**Crystals that contain platinum: formation energy and Debye temperature**

Here we list 9 crystals that contain platinum together with their formation energy and Debye temperature. The values are results of PET-OMat-S calculations that we run in UPET.

| crystal | formation energy (eV/atom) | elastic Debye temperature (K) |
|---|---|---|
| CuPtIr (half-Heusler) | 0.56 | 174 |
| MnPtSb (P-43m) | −0.19 | 195 |
| Pt4B3 (C2/c) | −0.09 | 282 |
| FeNiPt2 (P3m1) | −0.07 | 296 |
| Co3PtGe4 (Pm) | −0.28 | 354 |
| Al5PtRh4 (P4/m) | −1.05 | 411 |
| Fe3Ni2Pt (P4/mmm) | −0.09 | 416 |
| MnFeNi5Pt (Immm) | −0.16 | 431 |
| PtRu3 (Cu3Au type) | 0.07 | 479 |

The formation energy does not follow the Debye temperature in any clear way here. Al5PtRh4 and Fe3Ni2Pt have nearly the same Debye temperature (411 K and 416 K), but clearly different formation energies (−1.05 eV/atom and −0.09 eV/atom). At the top of the range for formation energy stands CuPtIr with 0.56 eV/atom. At the bottom stands Al5PtRh4 with −1.05 eV/atom.